Each row is one of 9 crystals that contain mercury, and the columns give its Poisson's ratio, bulk modulus and Debye temperature as calculated with PBEsol using VASP.

| crystal | Poisson's ratio | bulk modulus (GPa) | elastic Debye temperature (K) |
|---|---|---|---|
| HgSe (rock salt) | 0.361 | 73.05 | 175.3 |
| Zn3HgTe2S2 (P3m1) | 0.342 | 54.59 | 206.2 |
| HgCdSe2 (Pmn2_1) | 0.371 | 51.83 | 160.3 |
| HgCdSe2 (P6_3mc) | 0.373 | 51.65 | 158.9 |
| HgCdSe2 (P3m1) | 0.374 | 51.51 | 157.8 |
| ZnHgTeSe (Pmm2) | 0.340 | 50.81 | 178.0 |
| MgCdHgTe3 (P3m1) | 0.351 | 39.79 | 154.7 |
| SrHg2 (P6/mmm) | 0.312 | 37.42 | 141.4 |
| CsHgSb (P6_3/mmc) | 0.272 | 23.47 | 136.9 |

HgSe has the highest bulk modulus, 73.05 GPa, and CsHgSb the lowest, 23.47 GPa. In most cases a crystal with a higher Debye temperature than another also has a higher bulk modulus. One pair that goes against it is ZnHgTeSe (Debye temperature 178.0 K, bulk modulus 50.81 GPa) and HgCdSe2 (Pmn2_1) (Debye temperature 160.3 K, bulk modulus 51.83 GPa). ZnHgTeSe has the higher Debye temperature, yet its bulk modulus is lower. Mean bulk modulus: 55.77 GPa for the 5 crystals that contain selenium, 38.82 GPa for all others.